We calculated the ionisation energy, electron affinity and minimum direct gap for 8 films that contain iodine with PBE0@PBE in GPAW. The results are given in the table. The calculations started from structures that had been relaxed with PBE.

```json
[
  {"crystal": "AgBiAsI(11-20)", "crystal structure": "P3m1", "film": "8.5 Å", "ionisation energy (eV)": 5.85, "electron affinity (eV)": 4.15, "minimum direct gap (eV)": 1.812},
  {"crystal": "Cs2SnI6(111)", "crystal structure": "Fm-3m", "film": "7.0 Å", "ionisation energy (eV)": 6.86, "electron affinity (eV)": 4.67, "minimum direct gap (eV)": 2.200},
  {"crystal": "TlI(110)", "crystal structure": "rock salt", "film": "10.1 Å", "ionisation energy (eV)": 6.34, "electron affinity (eV)": 2.30, "minimum direct gap (eV)": 4.040},
  {"crystal": "Tl3ICl2(11-20)", "crystal structure": "P-6m2", "film": "4.6 Å", "ionisation energy (eV)": 6.33, "electron affinity (eV)": 1.99, "minimum direct gap (eV)": 4.494},
  {"crystal": "SrI2(001)", "crystal structure": "Pnma", "film": "17.0 Å", "ionisation energy (eV)": 7.03, "electron affinity (eV)": 2.41, "minimum direct gap (eV)": 4.627},
  {"crystal": "KI(110)", "crystal structure": "CsCl type", "film": "12.3 Å", "ionisation energy (eV)": 6.12, "electron affinity (eV)": 1.43, "minimum direct gap (eV)": 4.686},
  {"crystal": "CsMgICl2(11-20)", "crystal structure": "–", "film": "7 Å, I at the surface", "ionisation energy (eV)": 7.07, "electron affinity (eV)": 1.92, "minimum direct gap (eV)": 5.150},
  {"crystal": "KIO4(001)", "crystal structure": "I4_1/a", "film": "9.7 Å", "ionisation energy (eV)": 9.54, "electron affinity (eV)": 4.17, "minimum direct gap (eV)": 5.376}
]
```

The table showed a tendency for the ionisation energy to be higher in crystals whose minimum direct gap was larger. One exception was KI(110). Its minimum direct gap of 4.686 eV was larger than the 2.200 eV of Cs2SnI6(111), but its ionisation energy of 6.12 eV was lower than the 6.86 eV of Cs2SnI6(111). At one end of the range stood KIO4(001), with an ionisation energy of 9.54 eV, the highest ionisation energy in the table. At the other end stood AgBiAsI(11-20), with 5.85 eV.